# Computed minimum direct gap, effective hole mass, electron affinity and effective electron mass in single layers

Using VASP with rev-vdW-DF2, I calculated the minimum direct gap, effective hole mass, electron affinity and effective electron mass of 12 single layers, as listed below.

| crystal | minimum direct gap (eV) | hole mass (mₑ) | electron affinity (eV) | electron mass (mₑ) |
|---|---|---|---|---|
| MgH2O2 | 3.03 | 1.1 | 1.627 | 0.75 |
| MoSe2 | 1.51 | 0.7 | 4.029 | 0.57 |
| SnS2 | 1.74 | 0.5 | 5.438 | 0.38 |
| SnO2 | 3.15 | 3.6 | 5.999 | 0.35 |
| Hf3Se5S | 1.49 | 0.2 | 5.165 | 0.34 |
| SnSe2 | 1.04 | 0.4 | 5.464 | 0.33 |
| WS2 | 1.89 | 0.4 | 4.015 | 0.32 |
| Si3H | 1.43 | 0.2 | 3.925 | 0.22 |
| Ge2PBr | 1.22 | 0.5 | 4.460 | 0.19 |
| InSe | 1.57 | 3.8 | 4.687 | 0.18 |
| Pb2TeSe | 0.94 | 0.1 | 3.710 | 0.15 |
| BiSb5Te9 | 0.96 | 0.5 | 4.502 | 0.09 |

There was a general tendency for a larger effective electron mass to go with a larger minimum direct gap. This did not hold for SnSe2 compared with InSe. With a larger effective electron mass of 0.33 mₑ against 0.18 mₑ, SnSe2 still had a smaller minimum direct gap, 1.04 eV against 1.57 eV. The comparison of MoSe2 with WS2 was one more case that did not follow the trend. The effective electron mass was larger for MoSe2, at 0.57 mₑ compared with 0.32 mₑ for WS2, yet the minimum direct gap of MoSe2 was smaller, at 1.51 eV compared with 1.89 eV. In terms of effective electron mass, MgH2O2 was at the top with 0.75 mₑ and BiSb5Te9 at the bottom with 0.09 mₑ.